# Values of band gaps for a set of crystals that contain tellurium

Here are 10 crystals that contain tellurium with their band gaps, calculated with G0W0@PBE using VASP. For the geometries, I used structures relaxed with rev-vdW-DF2. As for the mean atomic mass, that is taken from the formula rather than calculated.

\begin{tabular}{lrr}
\hline
crystal & mean atomic mass (u) & band gap (eV) \\
\hline
Zn2GeTe3 (P3m1) & 97.7 & 1.3 \\
WTeS (Pm) & 114.5 & 1.0 \\
SbTeCl (P6\_3mc) & 94.9 & 1.5 \\
Mo4Te5Se3 (Pm) & 104.9 & 0.9 \\
WMoTe3S (P3m1) & 115.8 & 0.8 \\
Ga4TeSe2S (Cm) & 74.6 & 0.9 \\
Ge2TeSe (Pmc2\_1) & 88.0 & 0.6 \\
MoTeSe (P-3m1) & 100.8 & 0.8 \\
W2TeSe3 (P3m1) & 122.0 & 1.2 \\
Sn4SbAs3Te8S2 (Cm) & 105.9 & 0.2 \\
\hline
\end{tabular}

Of all the crystals here, SbTeCl has the largest band gap (1.5 eV) and Sn4SbAs3Te8S2 the smallest (0.2 eV). No clear link shows up between the mean atomic mass and the band gap in this set.